## Lattice parameter b, lattice parameter a, formation energy and minimum direct gap of crystals of space group Pmn2_1 that contain hydrogen

To get a feel for how such data can be read, we start from a table of 6 crystals of space group Pmn2_1 that contain hydrogen. Their lattice parameter b, lattice parameter a, formation energy and minimum direct gap were calculated with PBE in VASP.

```
crystal,b (Å),a (Å),formation energy (eV/atom),minimum direct gap (eV)
GaHO2,4.393,3.0045,-1.5336,2.980
BaCaH4,6.443,3.9402,-0.4727,3.173
InHO2,4.643,3.3370,-1.3935,1.745
YHO2,4.873,3.5081,-2.6519,4.980
SrCaH4,6.142,3.7300,-0.5357,3.742
LiAgH2,5.363,3.1537,-0.1265,2.026
```

There is a clear trend between the lattice parameter a and the lattice parameter b. On the whole, the crystals with a larger lattice parameter a also show a larger lattice parameter b. The comparison of InHO2 with LiAgH2 goes against the trend. Although InHO2 has the larger lattice parameter a of the two, 3.3370 Å rather than 3.1537 Å, its lattice parameter b is smaller: 4.643 Å against 5.363 Å. If we separate the crystals that contain oxygen from the others, we find a mean lattice parameter a of 3.2832 Å for these 3 and 3.6080 Å for the remaining ones.